Calculated distance to the site's neighbours and change in volume per atom for point defects in crystals that contain zinc

We calculated the distance to the site's neighbours and change in volume per atom of 10 point defects in crystals that contain zinc with r2SCAN+rVV10, using the unnamed code. The results are collected in the table.

| crystal | crystal structure | defect | mean distance to neighbours (Å) | change in volume (%) |
|---|---|---|---|---|
| Mg2ZnSe2S | Cmc2_1 | Hg-doped, cell of 48 atoms | 2.5927 | 1.11 |
| ZnSnP2 | I-42d | Ni-doped, cell of 40 atoms | 2.2312 | -2.33 |
| ZnHgSn2Sb4 | I-4 | Al-doped, cell of 32 atoms | 2.6795 | -1.54 |
| MgZnO2 | R3m | 25% Al | 1.8046 | 0.13 |
| ZnS | P6_3mc | B-doped, cell of 32 atoms | 2.0001 | -2.36 |
| ZnTe | wurtzite | 5.56% Fe | 2.6243 | 0.01 |
| ZnGa2O4 | spinel | Co-doped, cell of 28 atoms | 1.9298 | -1.18 |
| Zn3CdO4 | Cm | Y-doped, cell of 32 atoms | 2.1598 | 2.77 |
| ZnAlCu12Bi2 | P-6m2 | 16.7% Pb | 2.7090 | -0.60 |
| Zn2GaCuS4 | I-42m | Al-doped, cell of 32 atoms | 2.2821 | 1.37 |

At the top of the range for distance to the site's neighbours was ZnAlCu12Bi2 with 16.7% Pb with 2.7090 Å. At the bottom was MgZnO2 with 25% Al with 1.8046 Å. In this table, the change in volume per atom and the distance to the site's neighbours showed no clear relation to each other. Averaged over the 3 crystals that contain oxygen, the distance to the site's neighbours was 1.9647 Å. For the remaining crystals the mean was 2.4456 Å.